The table below covers 19 crystals of four elements. The densities of states near the Fermi level in it were calculated with LDA, using FLEUR MaX-R8.1. Before these calculations, the crystal structures had already been relaxed with PBEsol. You get the mean atomic mass straight from the formula, so it isn't a calculated result.

```
crystal	structure	mean atomic mass (u)	DOS within 0.2 eV of the Fermi level (states/eV per atom)
AlGaCO	P3m1	31.18	0.08
BaAlCuH6	F-43m	25.99	0.09
Zr2Hf2C3N	R-3m	73.68	0.17
GaInAg7Au	Pm	113.66	0.27
PdPtSiGe	Pm	100.55	0.28
ZrTiRuN3	P3m1	47.03	0.39
MnCoRhGe	F-43m	72.35	0.40
TiTaNb2Rh4	Amm2	103.28	0.47
ZrVCo4Si4	C2/m	49.02	0.62
CaLaNi2S6	Fm-3m	48.87	0.65
YInPt2P	P4/nmm	124.97	0.66
TiAlAgRu	I-4m2	70.95	0.67
LaNi2PbS6	Fm-3m	65.59	0.68
BaNi2SbAs	I4mm	90.28	0.71
TiAlCuAg	P4mm	61.57	0.72
TiAlCoPt	P4mm	82.22	0.86
CaLa2HfZn4	R-3m	94.74	0.96
MnFeCo3Pd3	P2/m	75.86	1.10
Nb3V3GaGe	R3	71.74	1.57
```

For density of states near the Fermi level, the two ends are Nb3V3GaGe at 1.57 states/eV per atom and AlGaCO at 0.08 states/eV per atom. If you try to match density of states near the Fermi level against mean atomic mass, nothing systematic comes out here. If you look at CaLaNi2S6 and YInPt2P, the density of states near the Fermi level is close, 0.65 states/eV per atom versus 0.66 states/eV per atom, but the mean atomic mass is 48.87 u versus 124.97 u, which is a clear difference.